Below are formation energy and density for 18 crystals that contain aluminium. Every value comes from vdW-DF3-opt1 calculations done in Quantum ESPRESSO 7.5.

```
crystal        structure  formation energy (eV/atom)  density (g/cm³)
Al3GaOs2              C2                      -0.442             10.5
AlAg7              Fm-3m                      -0.043              9.7
HfAl2Ru            F-43m                      -0.477              8.9
AlCu7              Fm-3m                      -0.093              8.4
Al3GaRu2              C2                      -0.618              7.0
AlGaBi2            I-42d                       0.054              6.7
TiAl2Ru            F-43m                      -0.558              5.9
LaAlGe             P-6m2                      -0.731              5.7
AlIn6Sb7              R3                      -0.087              5.5
LaAlGa             P-6m2                      -0.612              5.4
Al2GaAg3Se6           C2                      -0.493              5.2
Al7Pt              Fm-3m                      -0.242              5.1
AlAs           rock salt                      -0.255              4.6
AlB2SbP2            P3m1                      -0.021              3.8
Al7Ag              Fm-3m                      -0.004              3.8
Al2TeSeS              Cc                      -0.851              3.7
AlAs            wurtzite                      -0.498              3.7
AlAs         zinc blende                      -0.505              3.7
```

The highest formation energy in the table belongs to AlGaBi2 (0.054 eV/atom), the lowest formation energy to Al2TeSeS (-0.851 eV/atom). For this set, formation energy shows no obvious dependence on density. A pair worth recording: AlIn6Sb7 and LaAlGa, nearly matched in density (5.5 g/cm³, 5.4 g/cm³) but clearly apart in formation energy (-0.087 eV/atom, -0.612 eV/atom).